### Calculated maximum atomic spin moment and density of states near the Fermi level of single layers

We start with 9 single layers. Their maximum atomic spin moment and density of states near the Fermi level were calculated with PBE in the unnamed plane-wave code, and the table shows the results.

```
crystal    max. spin moment of an atom (μB)  DOS within 0.2 eV of the Fermi level (states/eV per atom)
VBiTe3                                2.059                                                       0.54
MnPTe3                                3.920                                                       0.45
CrS2                                  2.144                                                       0.85
TaVMo2Se8                             0.377                                                       0.62
CrSe2                                 2.369                                                       0.79
CrTe2                                 2.679                                                       0.60
FeCl2                                 3.488                                                       0.84
FeSbSe4                               1.748                                                       0.70
TiNbS4                                0.320                                                       0.47
```

The density of states near the Fermi level and the maximum atomic spin moment seem to vary independently in this set of crystals, with no clear pattern linking them. The maximum atomic spin moment is largest for MnPTe3 (3.920 μB) and smallest for TiNbS4 (0.320 μB). The 3 crystals that contain tellurium have a mean maximum atomic spin moment of 2.886 μB, while the rest average 1.741 μB.